**The mean nearest-neighbour distance and density of states near the Fermi level of crystals of space group Pmmm**

For 18 crystals of space group Pmmm we have calculated the mean nearest-neighbour distance and density of states near the Fermi level with LDA, using Quantum ESPRESSO, and the results are collected in the following table.

```
crystal,mean nearest-neighbour distance (Å),DOS within 0.2 eV of the Fermi level (states/eV per atom)
LiLaCdSb2,2.9492,0.362
TiTaAl2,2.7641,0.627
LiCdAu2Pt4,2.7146,0.501
ZrHfSi2,2.7009,0.425
Pd3PbTe4,2.6414,0.344
TiTaCu2,2.6352,0.876
ZrVSi2,2.6239,0.731
HfTaSi2,2.6208,0.503
HfVSi2,2.6068,0.700
TaNbSi2,2.5641,0.468
TiVSi2,2.5196,0.674
TaVSi2,2.5144,0.586
VWSi2,2.4861,0.651
VMoSi2,2.4795,0.684
Pd3PbS4,2.3482,0.375
TiMn2AuO4,2.0232,0.225
Mn2FeAuO4,1.9820,0.806
HfAlB4,1.9600,0.136
```

The density of states near the Fermi level and the mean nearest-neighbour distance do not appear to be related in any clear way for these crystals. Consider the series TiVSi2 0.674 states/eV per atom, ZrVSi2 0.731 states/eV per atom, HfVSi2 0.700 states/eV per atom. One element is replaced by the next one down its group, but the density of states near the Fermi level does not change in one direction throughout. It should be kept in mind that such calculations say nothing about whether each of these crystals can actually be made. Some of them exist only on paper.